Calculations with HSE06 in the unnamed plane-wave code gave the distance to the site's neighbours, maximum gap near the Fermi level and change in volume per atom of 8 point defects in crystals that contain magnesium, which are collected in this table.

```
crystal,crystal structure,defect,mean distance to neighbours (Å),max. gap near the Fermi level (eV),change in volume (%)
BaMgF4,Cmc2_1,6.25% Cl,2.36,7.81,6.174
MgAl2O4,Cmcm,4.17% S,2.19,6.10,4.532
MgSe,wurtzite,2.78% S,2.48,3.63,-0.417
MgGeN2,Pna2_1,"As-doped, cell of 32 atoms",2.36,3.11,5.113
MgGeO3,R-3,"P-doped, cell of 40 atoms",2.30,2.27,4.711
Mg2ZnSe2S,Cmc2_1,"Sb-doped, cell of 48 atoms",2.75,1.49,1.156
Mg2Zn2Hg3Te7,Cm,7.14% Sb,2.73,0.94,-0.207
MgAg2SnTe4,I-42m,"Zn-doped, cell of 40 atoms",2.71,0.82,-0.827
```

The calculated maximum gap near the Fermi level was largest for BaMgF4 with 6.25% Cl (7.81 eV) and smallest for Zn-doped MgAg2SnTe4 (0.82 eV). In most cases, a larger distance to the site's neighbours went with a smaller maximum gap near the Fermi level. MgSe with 2.78% S and P-doped MgGeO3 went against this. With a distance to the site's neighbours of 2.48 Å, MgSe with 2.78% S exceeded P-doped MgGeO3, at 2.30 Å, yet the maximum gap near the Fermi level of MgSe with 2.78% S was 3.63 eV and thus larger than the 2.27 eV of P-doped MgGeO3.